The table lists lattice parameter a, density and lattice parameter b for 6 crystals of space group I2_12_12_1 that contain carbon, calculated with PBEsol in GPAW. Mean atomic mass comes from the formula, not from the calculations.

| crystal | a (Å) | density (g/cm³) | mean atomic mass (u) | b (Å) |
|---|---|---|---|---|
| GeSn2C | 5.556 | 6.38 | 80.5 | 5.709 |
| BeSnTeC | 5.100 | 5.85 | 66.8 | 5.175 |
| ZnGeSeC | 4.919 | 5.72 | 57.2 | 5.102 |
| BeGeTeC | 4.908 | 5.53 | 55.3 | 4.972 |
| Si2GeC | 4.989 | 3.82 | 35.2 | 5.056 |
| SiC | 4.322 | 3.06 | 20.0 | 4.496 |

The lattice parameter b and the lattice parameter a tend to increase together across the table. Compare ZnGeSeC with Si2GeC: lattice parameter b 5.102 Å and 5.056 Å, lattice parameter a 4.919 Å and 4.989 Å. Here the larger lattice parameter b comes with the smaller lattice parameter a. Of all entries, GeSn2C reaches the largest lattice parameter a (5.556 Å), while SiC has the smallest (4.322 Å).